Using VASP with PBEsol, we computed the distance to the site's neighbours, density of states near the Fermi level and change in volume per atom of 13 point defects in crystals that contain nitrogen. The table gives the values.

| crystal | crystal structure | defect | mean distance to neighbours (Å) | DOS within 0.4 eV of the Fermi level (states/eV per atom) | change in volume (%) |
|---|---|---|---|---|---|
| Ga2PN | P3m1 | C-doped, cell of 36 atoms | 1.9680 | 0.100 | -3.366 |
| Hf4CN3 | Pm-3m | S-doped, cell of 32 atoms | 2.4226 | 0.296 | 2.529 |
| Sc3ZrN4 | Pm-3m | P-doped, cell of 32 atoms | 2.4077 | 0.157 | 3.379 |
| AlIn2PN2 | P3m1 | Se-doped, cell of 36 atoms | 2.5082 | 0.091 | 1.192 |
| Zr2Ti3N5 | R-3m | 20% O | 2.2108 | 0.445 | 0.840 |
| Nb3Mo3N4 | P4mm | 12.5% C | 2.1629 | 0.379 | 0.576 |
| Zr4Al2CN | P-3m1 | O-doped, cell of 32 atoms | 2.2782 | 0.382 | -1.149 |
| TaNb2CN2 | P3m1 | W-doped, cell of 24 atoms | 2.1760 | 0.303 | -0.549 |
| Zr3HfN4 | Pm-3m | O-doped, cell of 32 atoms | 2.3523 | 0.307 | 0.114 |
| Zr5TiN6 | P-6m2 | 20% Nb | 2.2085 | 0.318 | -2.256 |
| Hf2Ti3NbN6 | C2/m | 16.7% C | 2.1836 | 0.365 | 1.114 |
| HfTi2CN2 | Immm | 25% Bi | 2.3909 | 0.360 | 11.491 |
| HfTiN2 | P4/mmm | 6.25% P | 2.3725 | 0.392 | 3.388 |

Se-doped AlIn2PN2 came out with the largest distance to the site's neighbours, 2.5082 Å, while C-doped Ga2PN had the smallest distance to the site's neighbours, 1.9680 Å. Crystals with a larger change in volume per atom mostly had a larger distance to the site's neighbours as well, though not in every case. The trend did not hold for Nb3Mo3N4 with 12.5% C and O-doped Zr4Al2CN: Nb3Mo3N4 with 12.5% C had the larger change in volume per atom (0.576 %, against -1.149 % for O-doped Zr4Al2CN), but its distance to the site's neighbours, 2.1629 Å, was smaller than that of O-doped Zr4Al2CN, 2.2782 Å. Hf2Ti3NbN6 with 16.7% C and O-doped Zr3HfN4 also went against the trend: Hf2Ti3NbN6 with 16.7% C had the larger change in volume per atom (1.114 % against 0.114 %), yet its distance to the site's neighbours was smaller than that of O-doped Zr3HfN4 (2.1836 Å against 2.3523 Å). The mean distance to the site's neighbours was 2.1742 Å among the 3 crystals that contain niobium and 2.3120 Å among the rest.